## Band gap, shear modulus and effective hole mass for crystals that contain tellurium

The table lists 8 crystals that contain tellurium with their band gap, shear modulus and effective hole mass. All values were calculated with LDA in SIESTA.

\begin{tabular}{lrrrr}
\hline
crystal & structure & band gap (eV) & shear modulus (GPa) & hole mass (mₑ) \\
\hline
WMo3Te8 & Pmm2 & 0.581 & 39.6 & 1.306 \\
W2Te3Se & C2/m & 0.638 & 43.4 & 1.368 \\
AlAuTe2 & I-42d & 0.375 & 18.4 & 0.106 \\
Mg2Cd2TeSe3 & P3m1 & 0.959 & 14.1 & 0.390 \\
Ga4TeSe2S & R3m & 0.514 & 19.9 & 0.207 \\
WMoTe4 & Pmma & 0.641 & 40.6 & 1.330 \\
Zn2TeSe & P3m1 & 0.526 & 23.5 & 0.205 \\
CdTe & wurtzite & 0.735 & 13.6 & 0.163 \\
\hline
\end{tabular}

The highest shear modulus in the table belongs to W2Te3Se, at 43.4 GPa. The lowest belongs to CdTe, at 13.6 GPa. The effective hole mass mostly rises with the shear modulus. Crystals with a higher shear modulus usually show a larger effective hole mass. Zn2TeSe and Mg2Cd2TeSe3 go against this tendency. Zn2TeSe has the higher shear modulus of the two (23.5 GPa against 14.1 GPa). Yet its effective hole mass is smaller (0.205 mₑ against 0.390 mₑ). The 3 crystals that contain tungsten have a mean shear modulus of 41.2 GPa. The other crystals have a mean of 17.9 GPa.